Crystals of three elements: density of states near the Fermi level, density and mean nearest-neighbour distance

Below you'll find 10 crystals of three elements with their density of states near the Fermi level, density and mean nearest-neighbour distance. These are calculated values. The method was PBE, run in VASP 6.6.1.

| crystal | DOS within 0.2 eV of the Fermi level (states/eV per atom) | density (g/cm³) | mean nearest-neighbour distance (Å) |
|---|---|---|---|
| ScPdC2 (P4/nmm) | 0.39 | 6.0 | 1.78 |
| Nb2MoN3 (Immm) | 0.58 | 8.5 | 2.18 |
| Cu3SbS4 (I-42m) | 0.29 | 4.6 | 2.33 |
| Al3Ni2Cu3 (P-6m2) | 0.49 | 6.1 | 2.40 |
| ZnNiW6 (Pm-3) | 0.78 | 16.7 | 2.55 |
| LiCuSn2 (P-3m1) | 0.35 | 6.0 | 2.70 |
| MgAlAu (half-Heusler) | 0.41 | 6.8 | 2.70 |
| Ta2WMo2 (Cm) | 0.54 | 14.6 | 2.73 |
| Cd2SnSe3 (P-3m1) | 0.09 | 6.4 | 2.91 |
| LaTaTe (P4/nmm) | 1.60 | 8.4 | 3.05 |

Crystals with a higher density of states near the Fermi level mostly have a higher density as well. It is a tendency, not a strict rule. ScPdC2 is one case that doesn't fit. Its density of states near the Fermi level of 0.39 states/eV per atom is higher than the 0.09 states/eV per atom of Cd2SnSe3. Its density of 6.0 g/cm³ is lower than the 6.4 g/cm³ of Cd2SnSe3. LaTaTe and Ta2WMo2 form a further exception. LaTaTe has 1.60 states/eV per atom for its density of states near the Fermi level and Ta2WMo2 has 0.54 states/eV per atom, so the density of states near the Fermi level of LaTaTe is higher. Even so, LaTaTe has a density of 8.4 g/cm³, which is lower than the 14.6 g/cm³ of Ta2WMo2.